What we had here were 9 crystals of three elements, and for each of them we calculated the formation energy, volume per atom, density and minimum direct gap with r2SCAN+D3(BJ), using the unnamed code.

```
crystal           formation energy (eV/atom)  volume per atom (Å³)  density (g/cm³)  minimum direct gap (eV)
Zr3SnO8 (Pm-3m)                      -3.1945                  10.9            6.608                    1.071
Y2ReO5 (P4/n)                        -3.1252                  12.5            7.347                    1.179
PaBr3O (C2/m)                        -2.4503                  29.1            5.550                    2.069
Na6CdCl8 (Fm-3m)                     -2.0173                  22.8            2.594                    4.890
In2SeS (P6_3mc)                      -0.7080                  28.1            5.041                    1.057
Al2AsP (P-4m2)                       -0.6603                  21.4            3.101                    1.797
GaIn5Se6 (Cm)                        -0.6591                  28.7            5.388                    0.880
Al3PN2 (Amm2)                        -0.3518                  18.1            2.137                    1.094
Si7SnC8 (P3m1)                       -0.1604                  10.9            3.919                    2.861
```

We looked for a link between minimum direct gap and volume per atom and, for these crystals, did not find a clear one. Zr3SnO8 and In2SeS had nearly the same minimum direct gap, 1.071 eV and 1.057 eV, but clearly different volumes per atom, 10.9 Å³ and 28.1 Å³.